# A survey of band gap on the k-point mesh and net spin moment per atom in crystals of four elements

Here we compare 16 crystals of four elements in terms of their band gap on the k-point mesh and net spin moment per atom. The values were computed with r2SCAN, using VASP 6.6.1. All structures were first relaxed with PBE+U and then used as they were. A gap below 0.1 eV counts as zero.

```
crystal                gap on the k-point mesh (eV)  net moment per atom (μB)
Li4Mn5Sb3O16 (Cm)                              0.00                      0.79
Rb2Nb4Mn2O13 (C2/m)                            1.36                      0.48
RbFeCoF6 (C2/m)                                0.35                      0.33
Cs4CaNi3F12 (R-3m)                             3.29                      0.30
Li2MnAg3F8 (P1)                                0.93                      0.29
CrCuP2O7 (C2)                                  0.00                      0.27
V4InTlO9 (C2/m)                                0.24                      0.27
VCdAuF6 (P-31c)                                0.00                      0.22
Ba4SrV5O14 (P-3m1)                             0.46                      0.21
RbMgCrF7 (Cmcm)                                1.63                      0.20
Li2Cr3WO8 (Cmc2_1)                             0.25                      0.14
Li5CrAg3O6 (P6_3cm)                            0.96                      0.13
K4MnNi3F12 (R-3m)                              2.63                      0.05
Rb3Mn2FeF9 (P6_3/mmc)                          1.04                      0.00
BaCa2Co6O12 (P-6)                              0.69                      0.00
TiMnCuO4 (Imma)                                0.17                      0.00
```

No clear connection between the net spin moment per atom and the band gap on the k-point mesh emerges from these data.